Using MS2 as implemented in GPAW, we computed the minimum direct gaps of 7 crystals of space group C2. The table below summarizes these values. All structures had previously been relaxed with r2SCAN, a different method from the one used for the properties. The mean atomic mass listed here is fixed by the formula and is therefore not an outcome of the calculations.

| crystal | mean atomic mass (u) | minimum direct gap (eV) |
|---|---|---|
| ZrSi2GeO8 | 29.00 | 5.1 |
| Si2GeSnO8 | 31.29 | 3.9 |
| LuYSi2O7 | 39.28 | 5.1 |
| Si2GeCO8 | 22.40 | 5.3 |
| YInSi2O7 | 33.81 | 4.1 |
| KInP2S7 | 40.03 | 2.6 |
| YScSi2O7 | 27.46 | 5.4 |

Among these crystals, YScSi2O7 has the largest minimum direct gap at 5.4 eV, while KInP2S7 has the smallest at 2.6 eV. As a rule, though not without exceptions, a larger minimum direct gap goes along with a lower mean atomic mass in this set. The trend does not hold for LuYSi2O7 and Si2GeSnO8. Although the minimum direct gap of LuYSi2O7, 5.1 eV, is larger than that of Si2GeSnO8, 3.9 eV, its mean atomic mass is higher, at 39.28 u against 31.29 u.